**Calculated mean nearest-neighbour distance and formation energy of crystals of space group P-31m that contain carbon**

Here 8 crystals of space group P-31m that contain carbon are set out with their mean nearest-neighbour distance and formation energy. None of these figures is measured: each was computed with PBE in VASP.

| crystal | mean nearest-neighbour distance (Å) | formation energy (eV/atom) |
|---|---|---|
| W2C | 2.112 | -0.05 |
| Cr2C | 1.952 | -0.12 |
| Mo2C | 2.110 | -0.17 |
| Nb2C | 2.198 | -0.51 |
| Ta2C | 2.187 | -0.60 |
| Ta6CN2 | 2.169 | -0.82 |
| Nb6CN2 | 2.173 | -0.84 |
| Hf4CS2N | 2.365 | -1.46 |

As a general tendency, where the mean nearest-neighbour distance is larger, the formation energy is lower. Compare Nb2C with Ta6CN2: Nb2C has the larger mean nearest-neighbour distance, 2.198 Å as against 2.169 Å, and yet its formation energy (-0.51 eV/atom) is higher than that of Ta6CN2 (-0.82 eV/atom). The largest mean nearest-neighbour distance in the table belongs to Hf4CS2N, at 2.365 Å, and the smallest to Cr2C, at 1.952 Å. A tidy trend appears in Cr2C 1.952 Å, Mo2C 2.110 Å, W2C 2.112 Å, where the mean nearest-neighbour distance goes up with each step down the group.